**Crystals of three elements: density, minimum direct gap and volume per atom**

Unnamed-code calculations with r2SCAN+D3(BJ)-ATM gave the density, minimum direct gap and volume per atom of the 10 crystals of three elements set out in the table. No calculation was needed for the mean atomic mass, which is fixed by the formula.

```
crystal            density (g/cm³)  minimum direct gap (eV)  mean atomic mass (u)  volume per atom (Å³)
ZnH2O2 (P-3m1)                4.14                      3.4                  19.9                 7.967
CaCO3 (R-3c)                  2.73                      5.9                  20.0                12.157
MgSiO3 (Cmcm)                 4.13                      6.1                  20.1                 8.066
ScAlN2 (P4/mmm)               4.18                      1.1                  25.0                 9.937
ZrSiO4 (P-42_1m)              5.01                      3.2                  30.6                10.125
Mg3Cd2O5 (Immm)               5.82                      2.6                  37.8                10.783
GaInO3 (R32)                  6.97                      2.6                  46.5                11.084
GaInS3 (Cmc2_1)               4.16                      2.4                  56.1                22.418
MoSeS (Pnma)                  5.85                      1.5                  69.0                19.596
Ga2InAs3 (P6_3mc)             5.45                      0.4                  79.8                24.346
```

Mean atomic mass and minimum direct gap broadly run against each other here: a higher mean atomic mass usually comes with a smaller minimum direct gap. GaInO3 goes against this: its mean atomic mass is higher than that of ScAlN2 (46.5 u against 25.0 u), yet its minimum direct gap is larger (2.6 eV against 1.1 eV). MgSiO3 and ZnH2O2 also break the pattern. Although MgSiO3 has a higher mean atomic mass than ZnH2O2 (20.1 u and 19.9 u respectively), its minimum direct gap is larger: 6.1 eV, compared with 3.4 eV.